For each of 8 crystals of space group Cmcm that contain tin, the table gives the Poisson's ratio, transverse speed of sound and band gap as calculated with PBEsol in VASP.

| crystal | Poisson's ratio | transverse speed of sound (km/s) | band gap (eV) |
|---|---|---|---|
| BaSn | 0.2782 | 1.7 | 0.000 |
| CaSn | 0.2577 | 2.3 | 0.000 |
| Na2SnO3 | 0.3058 | 2.6 | 1.976 |
| Li4SnO4 | 0.2714 | 3.4 | 2.717 |
| SnSbClO2 | 0.2955 | 2.2 | 1.384 |
| SrSn | 0.2410 | 2.1 | 0.000 |
| Si3Sn | 0.2430 | 3.6 | 0.158 |
| Sn | 0.2889 | 1.8 | 0.000 |

Crystals that contain oxygen (3 of them) average 2.026 eV in band gap, while the others average 0.032 eV. Where the band gap is larger, the transverse speed of sound is mostly higher too. Na2SnO3 does not follow this: its band gap is larger than that of Si3Sn (1.976 eV against 0.158 eV), yet its transverse speed of sound is lower (2.6 km/s against 3.6 km/s).